**Table of band gap, density and mean nearest-neighbour distance for crystals of space group I4mm that contain oxygen**

Band gap, density and mean nearest-neighbour distance of 9 crystals of space group I4mm that contain oxygen, from PBEsol calculations in VASP 6.6.1. The mean atomic mass is not calculated but taken from the formula.

```
crystal    band gap (eV)  mean atomic mass (u)  density (g/cm³)  mean nearest-neighbour distance (Å)
RbScTiO4             2.0                    35              3.9                               2.1072
Ca3HfGeO7            2.9                    40              5.3                               2.0325
Sr3HfVO7             0.0                    50              6.2                               2.1069
W3MoO12              0.3                    52              6.3                               1.8260
Ba3RhSbO7            0.0                    62              6.9                               2.1741
SrGdCuO4             0.0                    53              7.2                               2.0602
ZrSnPb2O6            2.3                    72              8.5                               2.1402
TiSnPb2O6            2.4                    68              8.7                               2.0758
HfSnPb2O6            2.4                    81              9.7                               2.1405
```

HfSnPb2O6 tops the table in density with 9.7 g/cm³, and RbScTiO4 comes last with 3.9 g/cm³. Crystals with a higher density mostly have a higher mean atomic mass.

For SrGdCuO4 the density is higher than for Ba3RhSbO7 (7.2 g/cm³, 6.9 g/cm³), but the mean atomic mass is lower (53 u, 62 u). Density is mean atomic mass over volume per atom. Each atom of Ba3RhSbO7 occupies 15.0 Å³, while in SrGdCuO4 it is only 12.3 Å³, so Ba3RhSbO7 is less dense although its atoms are heavier. Mean density: 9.0 g/cm³ for the 3 crystals that contain lead, 6.0 g/cm³ for the rest. As is usual for PBEsol, the band gaps here are likely smaller than measured.